Listed below are 6 crystals that contain sulfur together with their formation energy, density and volume per atom, as calculated with PET-OMAD-S using UPET.

```
crystal     structure  formation energy (eV/atom)  density (g/cm³)  volume per atom (Å³)
Hf4Si3GeS4      I-42m                       -1.24             8.44                 16.38
Li6InAuS4         R-3                       -0.86             3.72                 17.92
K4Li4TeS3        I4mm                       -1.19             2.44                 23.13
MgCdS2           P3m1                       -1.03             3.53                 23.64
SiSnS4            I-4                       -0.51             3.07                 24.81
Cd5SeS4           R3m                       -0.62             5.03                 25.39
```

The volume per atom ranges from 16.38 Å³ for Hf4Si3GeS4 to 25.39 Å³ for Cd5SeS4. The formation energy and the volume per atom tend to rise together: where the formation energy is higher, the volume per atom is mostly larger too. The comparison of Li6InAuS4 with K4Li4TeS3 departs from the trend: the formation energy is -0.86 eV/atom for Li6InAuS4 and -1.19 eV/atom for K4Li4TeS3, but the volume per atom is 17.92 Å³ and 23.13 Å³, so Li6InAuS4 has the smaller value.